**Overview of lattice thermal conductivity at 300 K, elastic constant C13 and estimated Vickers hardness in crystals of space group I-4m2 that contain phosphorus**

Below are the lattice thermal conductivity at 300 K, elastic constant C13 and estimated Vickers hardness of 8 crystals of space group I-4m2 that contain phosphorus. All values come from PET-MAD-S 1.6 calculations run in UPET 0.3.1.

```
crystal	lattice thermal conductivity at 300 K (W/(m K))	C13 (GPa)	estimated Vickers hardness (GPa)
Al2GaP3	46.69	58	7
Al2GaAsP2	45.41	54	7
Al2GaAs2P	35.53	51	6
Ga2InAsP2	30.00	50	6
GaIn2As2P	22.39	47	5
Al3AsP2	56.50	55	7
GaIn2P3	41.26	53	6
GaB2P3	92.66	79	16
```

- As a rule, the elastic constant C13 rises as the lattice thermal conductivity at 300 K rises, although individual crystals deviate.
- The tendency does not hold for Al3AsP2 and Al2GaP3. Although Al3AsP2 has a higher lattice thermal conductivity at 300 K (56.50 W/(m K) against 46.69 W/(m K)), its elastic constant C13 is lower (55 GPa against 58 GPa).
- Averaged over the 5 crystals that contain arsenic, the elastic constant C13 is 51 GPa. For the rest of the table the mean is 63 GPa.

Calculations of this kind do not show whether all of these crystals can be made. Some of them exist only on paper.